Calculated minimum direct gaps of crystals that contain nitrogen

For 9 crystals that contain nitrogen, the minimum direct gaps were calculated in the unnamed code at the DD-RSH-CAM level and are listed below. Before these calculations, all structures were relaxed using r2SCAN. No calculation is behind the mean atomic mass. It is fixed by the formula.

| crystal | minimum direct gap (eV) | mean atomic mass (u) |
|---|---|---|
| AlCdNO (Pmc2_1) | 3.4 | 42 |
| ZnAlNO (Pmc2_1) | 5.0 | 31 |
| MgZrN2 (P3m1) | 4.5 | 36 |
| Hf2GeN4 (I-42d) | 3.1 | 69 |
| ZrCdN2 (P3m1) | 2.4 | 58 |
| Al2Ga3N5 (Imm2) | 4.4 | 33 |
| ZrZnN2 (P3m1) | 4.1 | 46 |
| CaAlNO (Pmc2_1) | 4.6 | 24 |
| ZnCd2C3N6 (C2/m) | 4.7 | 34 |

By and large, minimum direct gap decreases as mean atomic mass increases across these crystals. Compare ZnAlNO with CaAlNO. The mean atomic mass of ZnAlNO is higher (31 u against 24 u), yet its minimum direct gap (5.0 eV) is larger than that of CaAlNO (4.6 eV). Of all entries, ZnAlNO has the largest minimum direct gap at 5.0 eV, while ZrCdN2 has the smallest at 2.4 eV.